For 11 crystals of space group Cm, effective hole mass and band gap were calculated with revTPSS in VASP 6.6.1 and are given in the table. Before these calculations, the structures had been relaxed with r2SCAN.

```
crystal,hole mass (mₑ),band gap (eV)
Sc2Cd3SnO8,3.41,1.115
TaNbAl2O8,2.71,3.795
Ti2SnPb3O9,0.62,2.393
Sc5AlInN7,0.56,0.783
Mg5Zn3Se4S4,0.55,2.121
In4BrCl3,0.39,1.134
In4Br3Cl,0.37,1.071
Al2Ga3InP6,0.33,1.451
Zn3Cd5Se4S4,0.29,0.918
TaNb3N4,0.17,0.404
Al2Ga3InAs6,0.16,0.722
```

The band gap ranged from 0.404 eV for TaNb3N4 to 3.795 eV for TaNbAl2O8. A tendency showed between effective hole mass and band gap: the two mostly rose together.

The comparison of Sc5AlInN7 with Al2Ga3InP6 ran the other way. With 0.56 mₑ against 0.33 mₑ, Sc5AlInN7 had the larger effective hole mass, yet its band gap of 0.783 eV was smaller than the 1.451 eV of Al2Ga3InP6. A further case was recorded for Sc2Cd3SnO8 and Mg5Zn3Se4S4. Of the two, Sc2Cd3SnO8 had the larger effective hole mass, at 3.41 mₑ against 0.55 mₑ. Its band gap, however, was smaller: 1.115 eV for Sc2Cd3SnO8 against 2.121 eV for Mg5Zn3Se4S4.